Calculated formation energy and mean nearest-neighbour distance for crystals of four elements

Calculations with PET-OMat-S, run in UPET, gave the formation energy and mean nearest-neighbour distance of 8 crystals of four elements, which are listed in the table.

| crystal | structure | formation energy (eV/atom) | mean nearest-neighbour distance (Å) |
|---|---|---|---|
| Mg2GaAgSe4 | I-42m | −0.848 | 2.514 |
| Al2Ga5InN8 | I-4m2 | −0.643 | 1.942 |
| NbMo2CN2 | P-6m2 | −0.637 | 2.200 |
| CeFeCoGe2 | I-4m2 | −0.529 | 2.508 |
| HfRuMoN3 | I4mm | −0.480 | 2.092 |
| LaZn2InAs | P4/nmm | −0.446 | 2.774 |
| Ti2TaVSi4 | Pmmm | −0.398 | 2.553 |
| SrZrZn4Sb4 | P2/m | −0.257 | 2.803 |

The highest formation energy in the table was found for SrZrZn4Sb4 (−0.257 eV/atom), the lowest formation energy for Mg2GaAgSe4 (−0.848 eV/atom). Across the table, the formation energy was generally higher for crystals whose mean nearest-neighbour distance was larger. Mg2GaAgSe4 did not follow this tendency. Its mean nearest-neighbour distance was larger than that of HfRuMoN3 (2.514 Å against 2.092 Å), yet its formation energy was lower, at −0.848 eV/atom against −0.480 eV/atom. With a mean nearest-neighbour distance of 2.514 Å for Mg2GaAgSe4 and 2.508 Å for CeFeCoGe2, the two crystals were close in mean nearest-neighbour distance, yet their formation energy came out clearly apart, at −0.848 eV/atom and −0.529 eV/atom.